# Crystals that contain cadmium, computed band gaps

For 12 crystals that contain cadmium, band gaps were computed. The method was PBEsol0, and the program was PySCF. The table shows the results. Before these calculations, the structures had been relaxed with PBEsol. The mean atomic mass is not a calculated result. It follows from the formula.

```
crystal,mean atomic mass (u),band gap (eV)
KCdF3 (cubic perovskite),41.7,5.2
Al2CdTe4 (I-4),96.7,3.1
AlGaCdTe4 (I-4),102.8,2.5
CaCd2P2 (P-3m1),65.4,2.3
Cd2SeS (P6_3mc),84.0,2.0
CdSe (wurtzite),95.7,1.9
Cd4Te3Se (P-4m2),113.9,1.9
CaCd2As2 (P-3m1),82.9,1.6
CdPb2Se3 (P-3m1),127.3,1.3
Cd3HgTe2Se2 (P3m1),118.9,1.0
HgCdSe2 (P-4m2),117.7,0.9
Cd3HgTe2SeS (P3m1),113.0,0.9
```

7 crystals contain selenium. Their mean band gap is 1.4 eV. For the others it is 2.9 eV. Where the band gap is larger, the mean atomic mass is mostly lower.

AlGaCdTe4 does not follow this. Its band gap is larger than that of CaCd2As2, 2.5 eV against 1.6 eV. Yet its mean atomic mass is higher: 102.8 u against 82.9 u. A further exception follows. CdPb2Se3 has a larger band gap than Cd3HgTe2SeS (1.3 eV against 0.9 eV). Its mean atomic mass is higher (127.3 u against 113.0 u).